# Table of crystals of space group Pmmm that contain copper with lattice parameter b and lattice parameter a

The numbers below are calculated, not measured: lattice parameter b and lattice parameter a for 11 crystals of space group Pmmm that contain copper, obtained with EAM in LAMMPS.

| crystal | b (Å) | a (Å) |
|---|---|---|
| Al2Cu | 3.53 | 2.7161 |
| CoNiCuPt | 3.56 | 3.6322 |
| CoNiCu2 | 3.60 | 2.5160 |
| Cu3Pd | 3.61 | 2.6532 |
| CoCu7 | 3.61 | 2.5467 |
| Fe2CoCu | 3.61 | 2.5390 |
| NiCu8Pt3 | 3.64 | 3.5952 |
| NiCu3 | 3.66 | 2.5193 |
| CuPd3 | 3.81 | 2.7247 |
| Al5Cu | 4.00 | 2.8113 |
| TaCuAgPt | 4.65 | 2.8462 |

In this set, CoNiCuPt has the largest lattice parameter a, 3.6322 Å, and CoNiCu2 the smallest, 2.5160 Å. Sorting by lattice parameter a doesn't put the lattice parameter b values in any recognisable order for this table. The 3 crystals that contain platinum have a mean lattice parameter a of 3.3579 Å, and the rest have a mean of 2.6283 Å.